This table reports calculated degree of spin polarisation near the Fermi level and net spin moment per atom for 7 crystals that contain strontium. The calculations used rSCAN in VASP 6.6.1. Geometries were taken from a prior relaxation with PBE.

\begin{tabular}{lrrr}
\hline
crystal & structure & degree of spin polarisation (\%) & net moment per atom (μB) \\
\hline
SrCaMn2Bi4 & P4mm & 28.9 & 1.1 \\
SrCaFe2Bi4 & P4mm & 42.5 & 0.8 \\
SrCaRu2O6 & P4/mmm & 65.3 & 0.4 \\
SrCaCr2Bi4 & P4mm & 69.4 & 1.0 \\
SrRuO3 & I4/mcm & 79.0 & 0.4 \\
SrRuO3 & Imma & 98.6 & 0.4 \\
Sr2NbRuO6 & I4/m & 99.9 & 0.1 \\
\hline
\end{tabular}

Among the entries, the highest degree of spin polarisation near the Fermi level belongs to Sr2NbRuO6, at 99.9 %, and the lowest to SrCaMn2Bi4, at 28.9 %. Crystals with a higher degree of spin polarisation near the Fermi level tend to have a smaller net spin moment per atom. The tendency does not hold for SrCaCr2Bi4 relative to SrCaFe2Bi4: with 69.4 % against 42.5 %, SrCaCr2Bi4 has the higher degree of spin polarisation near the Fermi level, but its net spin moment per atom of 1.0 μB is larger than that of SrCaFe2Bi4, 0.8 μB.